# Table of crystals that contain ruthenium: volume per atom and formation energy

With PBEsol in VASP 6.6.1, the volume per atom and formation energy were calculated for 16 crystals that contain ruthenium. The results are listed in the table. The mean atomic mass was not calculated here. It is given by the chemical formula alone.

```json
[
  {"crystal": "Sr2ZrRuO6 (C2/m)", "volume per atom (Å³)": 12.83, "formation energy (eV/atom)": -2.67, "mean atomic mass (u)": 46.35},
  {"crystal": "Ru2B3 (P6_3/mmc)", "volume per atom (Å³)": 9.24, "formation energy (eV/atom)": -0.37, "mean atomic mass (u)": 46.91},
  {"crystal": "Zr2Nb2RuN5 (R3m)", "volume per atom (Å³)": 10.77, "formation energy (eV/atom)": -1.21, "mean atomic mass (u)": 53.94},
  {"crystal": "Ba2ZrRuO6 (P4/mmm)", "volume per atom (Å³)": 13.72, "formation energy (eV/atom)": -2.61, "mean atomic mass (u)": 56.29},
  {"crystal": "CoPtRuSi6 (P3m1)", "volume per atom (Å³)": 14.35, "formation energy (eV/atom)": -0.48, "mean atomic mass (u)": 58.18},
  {"crystal": "CoPtRuSi6 (Imm2)", "volume per atom (Å³)": 14.13, "formation energy (eV/atom)": -0.50, "mean atomic mass (u)": 58.18},
  {"crystal": "Ni3Ru (Pmmn)", "volume per atom (Å³)": 11.11, "formation energy (eV/atom)": 0.11, "mean atomic mass (u)": 69.29},
  {"crystal": "MnAlRu2 (Heusler)", "volume per atom (Å³)": 12.84, "formation energy (eV/atom)": -0.37, "mean atomic mass (u)": 71.02},
  {"crystal": "Ru2SiGe (R-3m)", "volume per atom (Å³)": 12.92, "formation energy (eV/atom)": -0.49, "mean atomic mass (u)": 75.71},
  {"crystal": "FeRu (Fd-3m)", "volume per atom (Å³)": 12.13, "formation energy (eV/atom)": 0.17, "mean atomic mass (u)": 78.46},
  {"crystal": "CoNiRu2 (Cm)", "volume per atom (Å³)": 11.88, "formation energy (eV/atom)": 0.13, "mean atomic mass (u)": 79.94},
  {"crystal": "LaRu3Si2 (P6/mmm)", "volume per atom (Å³)": 16.33, "formation energy (eV/atom)": -0.65, "mean atomic mass (u)": 83.05},
  {"crystal": "NiPtRu2Ge4 (Pm)", "volume per atom (Å³)": 14.63, "formation energy (eV/atom)": -0.35, "mean atomic mass (u)": 93.30},
  {"crystal": "TaNb2Ru9 (P-3m1)", "volume per atom (Å³)": 14.28, "formation energy (eV/atom)": -0.14, "mean atomic mass (u)": 106.37},
  {"crystal": "TiNbPtRu (P4mm)", "volume per atom (Å³)": 15.22, "formation energy (eV/atom)": -0.60, "mean atomic mass (u)": 109.23},
  {"crystal": "Pt4Ru (Immm)", "volume per atom (Å³)": 14.66, "formation energy (eV/atom)": 0.00, "mean atomic mass (u)": 176.28}
]
```

Of all entries, the volume per atom of LaRu3Si2 is largest (16.33 Å³). That of Ru2B3 is smallest (9.24 Å³). On the whole, the mean atomic mass is higher in crystals whose volume per atom is larger. The trend is not without exceptions. CoPtRuSi6 (P3m1) is an exception. Its volume per atom is larger than that of CoNiRu2 (14.35 Å³ against 11.88 Å³). Yet its mean atomic mass, 58.18 u, is lower than that of CoNiRu2, 79.94 u. The tendency is likewise broken by CoPtRuSi6 (Imm2) and FeRu. For CoPtRuSi6 (Imm2), a volume per atom of 14.13 Å³ is obtained. For FeRu, 12.13 Å³ is obtained. So CoPtRuSi6 (Imm2) has the larger volume per atom. Its mean atomic mass of 58.18 u is still lower than that of FeRu (78.46 u). The crystals that contain platinum number 5. A mean volume per atom of 14.60 Å³ is found for them, against 12.55 Å³ for the rest.